Below are the bulk modulus, Poisson's ratio, longitudinal speed of sound and elastic constant C33 of 6 crystals that contain barium. All values come from r2SCAN calculations run in the unnamed code.

| crystal | structure | bulk modulus (GPa) | Poisson's ratio | longitudinal speed of sound (km/s) | C33 (GPa) |
|---|---|---|---|---|---|
| Ba2Fe2Se2OF2 | I4/mmm | 71.09 | 0.2838 | 4.5 | 82.4 |
| Ba2ZrHfO6 | P4/mmm | 167.19 | 0.2407 | 6.5 | 329.1 |
| Ba3O | P6_3/mcm | 14.56 | 0.3152 | 2.4 | 35.2 |
| Ba2ZrSnO6 | P4/mmm | 160.94 | 0.2406 | 6.7 | 309.0 |
| BaWO4 | I4_1/a | 63.45 | 0.3181 | 3.9 | 85.6 |
| Ba2ZrTiO6 | P4/mmm | 169.20 | 0.2373 | 7.2 | 319.2 |

The largest and smallest values of elastic constant C33 are found for Ba2ZrHfO6 (329.1 GPa) and Ba3O (35.2 GPa) respectively. There is a positive tendency: where the bulk modulus is higher, the elastic constant C33 is usually higher. Compare Ba2Fe2Se2OF2 and BaWO4: the bulk modulus is 71.09 GPa for Ba2Fe2Se2OF2 and 63.45 GPa for BaWO4, so Ba2Fe2Se2OF2 has the higher bulk modulus. Its elastic constant C33 is nevertheless lower, at 82.4 GPa against 85.6 GPa. The 3 crystals that contain zirconium have a mean elastic constant C33 of 319.1 GPa, against 67.7 GPa for the others.

These calculations do not establish that every crystal listed can be made. Some are known only on paper.